## Band gap, electron affinity and mean nearest-neighbour distance for a set of films that contain mercury

Here are 11 films that contain mercury with their band gap, electron affinity and mean nearest-neighbour distance, all calculated with LDA in SIESTA 5.4.2.

| crystal | crystal structure | film | band gap (eV) | electron affinity (eV) | mean nearest-neighbour distance (Å) |
|---|---|---|---|---|---|
| HgTe(110) | – | 7 Å, Te at the surface | 1.124 | 4.1 | 2.780 |
| Hg3TeSe2(110) | – | 7 Å, Se at the surface | 0.725 | 4.9 | 2.687 |
| Zn2CdHg3Te6(010) | Cm | 13.4 Å | 1.189 | 4.0 | 2.670 |
| Hg2AsI(11-20) | R3m | 8.9 Å | 1.141 | 4.2 | 2.631 |
| Hg3TeS2(110) | – | 7 Å, S at the surface | 0.493 | 5.2 | 2.622 |
| ZnHg2Te2Se(100) | Imm2 | 6.6 Å | 1.016 | 4.2 | 2.616 |
| HgSe(110) | zinc blende | 8.7 Å | 0.822 | 4.7 | 2.587 |
| CdHgSeS(11-20) | R3m | 8.5 Å | 1.152 | 4.7 | 2.507 |
| ZnHgTeSe(11-20) | P3m1 | 4.3 Å | 2.452 | 3.3 | 2.490 |
| CdHgS2(11-20) | R3m | 4.1 Å | 1.849 | 3.9 | 2.439 |
| Zn3Hg2F10(001) | – | 8 Å, Hg at the surface | 2.470 | 4.0 | 1.998 |

I see a tendency for the band gap to be smaller in crystals whose electron affinity is larger. Against this tendency, CdHgSeS(11-20) has a larger electron affinity than HgTe(110) (4.7 eV against 4.1 eV) and yet a larger band gap (1.152 eV against 1.124 eV).